Crystals that contain sulfur: formation energy and elastic constant C13

Using SIESTA with PBEsol, the formation energy and elastic constant C13 were calculated for 11 crystals that contain sulfur. The table below shows what came out.

```
crystal	structure	formation energy (eV/atom)	C13 (GPa)
Cd2TeS	I-42d	-0.466	51.5
Zn2SeS	P3m1	-0.693	46.4
Cd2SeS	P3m1	-0.598	43.0
InCuTeS	R3m	-0.230	39.5
CaHfSO2	P4/mmm	-2.817	35.0
SnPbSO2	P4/mmm	-0.910	32.4
BiPS4	I-4	-0.359	32.3
SrLi2GeS4	I-42m	-1.415	29.9
Ga2CS	P3m1	-0.081	29.1
GeS2	I-42d	-0.327	25.1
Pb2SeS	P4/mmm	-0.608	11.8
```

Sorting the crystals by formation energy does not bring any order into the elastic constant C13. In this table, the two properties are not clearly related. The crystal with the highest formation energy is Ga2CS (−0.081 eV/atom), and the one with the lowest formation energy is CaHfSO2 (−2.817 eV/atom). For Cd2SeS the formation energy is −0.598 eV/atom, and for Pb2SeS it is −0.608 eV/atom, which is very close. The elastic constant C13 of the two is not close at all: 43.0 GPa compared with 11.8 GPa.